Calculated values of band gap and net spin moment per atom are given for 16 single layers that contain bromine. All calculations were carried out in GPAW at the PBE level. All structures were relaxed beforehand with PBEsol, and these geometries were kept for the present calculations.

```
crystal,band gap (eV),net moment per atom (μB)
CdFePBr,0.0,0.763
ZnFePBr,0.0,0.709
VAsBr,0.0,0.162
CoPd5Br2,0.0,0.527
FeRuBr6,0.0,0.612
VPBr,0.0,0.128
Ni2PBr2Cl,0.0,0.207
TiBr3,0.0,0.250
TiCrBr6,0.2,0.500
VCrBr5Cl,0.2,0.625
VCrBr3Cl3,0.2,0.625
MnCdBr4,1.6,0.833
CrBr3,1.7,0.750
Cr2Br5Cl,1.7,0.750
Cr2BrCl5,1.8,0.750
MnCdBrCl3,1.9,0.833
```

CdFePBr and Cr2BrCl5 have nearly the same net spin moment per atom (0.763 μB and 0.750 μB) but clearly different band gaps (0.0 eV and 1.8 eV). A broad positive relation between net spin moment per atom and band gap is observed: a larger net spin moment per atom mostly goes with a larger band gap. Compare CdFePBr and TiCrBr6: the net spin moment per atom is larger for CdFePBr (0.763 μB against 0.500 μB), whereas the band gap of CdFePBr is smaller (0.0 eV against 0.2 eV). This does not follow the tendency. The 3 crystals that contain cadmium have a mean net spin moment per atom of 0.810 μB, against 0.507 μB for the rest.